**Computed defect formation energy and gap between filled and empty levels of point defects in crystals that contain oxygen**

Each row is one of 7 point defects in crystals that contain oxygen, and the columns give the defect formation energy and gap between filled and empty levels. The numbers are calculated, using PBEsol as implemented in Quantum ESPRESSO.

<table>
<tr><th>crystal</th><th>crystal structure</th><th>defect</th><th>defect formation energy (eV)</th><th>gap between filled and empty levels (eV)</th></tr>
<tr><td>BaZr2PbO6</td><td>I4mm</td><td>Zr vacancy, cell of 29 atoms</td><td>16.822</td><td>0.0</td></tr>
<tr><td>SrTiO3</td><td>I4/mcm</td><td>Sr vacancy, cell of 39 atoms</td><td>8.803</td><td>0.0</td></tr>
<tr><td>YNbO4</td><td>P2_1</td><td>Nb vacancy, cell of 23 atoms</td><td>13.859</td><td>0.9</td></tr>
<tr><td>ZrHfO4</td><td>P2_1/c</td><td>Zr vacancy, cell of 35 atoms</td><td>17.488</td><td>0.0</td></tr>
<tr><td>MgGaInO4</td><td>R3m</td><td>O vacancy (next to 3 In and 1 Mg), cell of 27 atoms</td><td>4.576</td><td>1.1</td></tr>
<tr><td>CaMg4O5</td><td>R-3m</td><td>Ca-on-Mg antisite (site 2 of 2), cell of 40 atoms</td><td>0.080</td><td>4.3</td></tr>
<tr><td>ScInCu2O4</td><td>P-3m1</td><td>In-on-Cu antisite, cell of 32 atoms</td><td>0.292</td><td>0.5</td></tr>
</table>

Roughly speaking, the crystals with the higher defect formation energy are the ones with the smaller gap between filled and empty levels, though there are exceptions. Not every pair fits. For the Nb vacancy in YNbO4 the defect formation energy is 13.859 eV and for the Sr vacancy in SrTiO3 it is 8.803 eV, so the Nb vacancy in YNbO4 is ahead there. Its gap between filled and empty levels, however, is larger: 0.9 eV for the Nb vacancy in YNbO4, 0.0 eV for the Sr vacancy in SrTiO3. Of all the crystals here, the Zr vacancy in ZrHfO4 has the highest defect formation energy, at 17.488 eV, and the Ca-on-Mg antisite in CaMg4O5 has the lowest, at 0.080 eV.